I calculated the estimated Vickers hardness, elastic constant C11 and Poisson's ratio of 11 crystals that contain nitrogen with PET-OMAD-S, using UPET 0.3.1, and put the results in the table below. I didn't compute the mean atomic mass. It is simply worked out from the formula.

```
crystal      structure  mean atomic mass (u)  estimated Vickers hardness (GPa)  C11 (GPa)  Poisson's ratio
Ga4In3As5N2        R3m                    73                              3.15       97.6           0.3653
Ga3In3As2N4       P3m1                    63                              6.35      155.2           0.3219
Al3In3P2N4        P3m1                    45                              6.45      167.2           0.3351
Al3P2N            P3m1                    26                              6.63      150.8           0.3072
Al2GaAs2N        I-4m2                    48                              6.89      174.1           0.2853
AlIn5N6           P3m1                    57                              8.01      212.1           0.3325
Ga2PN              R3m                    46                              8.47      178.7           0.2794
Ga3In2N5           R3m                    51                             10.75      261.1           0.2996
Al3GaPN3          P3m1                    28                             10.91      233.0           0.2884
Ge3N4           P6_3/m                    39                             11.83      293.0           0.3135
B5P3N2             R3m                    17                             22.90      364.0           0.2001
```

Ga4In3As5N2 has the highest Poisson's ratio in the table at 0.3653, and B5P3N2 has the lowest Poisson's ratio at 0.2001. In general, the estimated Vickers hardness goes down as the Poisson's ratio goes up. Where the Poisson's ratio is higher, the estimated Vickers hardness tends to be lower. It doesn't hold for every pair. For Ge3N4 I get a Poisson's ratio of 0.3135 and an estimated Vickers hardness of 11.83 GPa, for Al2GaAs2N a Poisson's ratio of 0.2853 and an estimated Vickers hardness of 6.89 GPa, so Ge3N4 has the higher Poisson's ratio but its estimated Vickers hardness is higher. Averaged over the 5 crystals that contain indium, the Poisson's ratio is 0.3309. For the rest it is 0.2790.